Here we collect 17 crystals of space group P1. For each, the formation energy and longitudinal speed of sound were calculated with MACE-MPA-0, using MACE.

| crystal | formation energy (eV/atom) | longitudinal speed of sound (km/s) |
|---|---|---|
| Ba4SiGe3O12 | −2.606 | 4.186 |
| ZnCd2Hg3Te6 | −0.337 | 2.885 |
| Cs2NaLiSiO4 | −2.186 | 3.714 |
| PdPt3Bi3Sb5 | −0.364 | 3.514 |
| Ti3GeN4O2 | −1.557 | 5.579 |
| CdSiGeSnO7 | −2.025 | 6.288 |
| HfSnSe2S2 | −0.755 | 3.390 |
| RbK3Sn2I12 | −1.026 | 1.700 |
| Si2As3PO14 | −1.814 | 7.358 |
| LuScSiGeO7 | −3.077 | 6.624 |
| In4AsPO10 | −1.777 | 5.043 |
| Y2TaNbO8 | −3.257 | 6.085 |
| Na2Ga2Si3GeO12 | −2.431 | 6.830 |
| MgZn3Cd4O8 | −1.490 | 5.005 |
| ZrHf2SnO8 | −3.165 | 6.140 |
| SiGe2SnO8 | −2.011 | 4.016 |
| AlCd2AgTe4 | −0.404 | 3.056 |

- Crystals with a higher formation energy mostly have a lower longitudinal speed of sound, although this is a tendency rather than a strict rule.
- Not every pair follows this. Although Ti3GeN4O2 has a higher formation energy than Cs2NaLiSiO4 (−1.557 eV/atom against −2.186 eV/atom), its longitudinal speed of sound is higher (5.579 km/s against 3.714 km/s).
- CdSiGeSnO7 and SiGe2SnO8 have nearly the same formation energy (−2.025 eV/atom and −2.011 eV/atom), yet their values of longitudinal speed of sound differ clearly: 6.288 km/s against 4.016 km/s.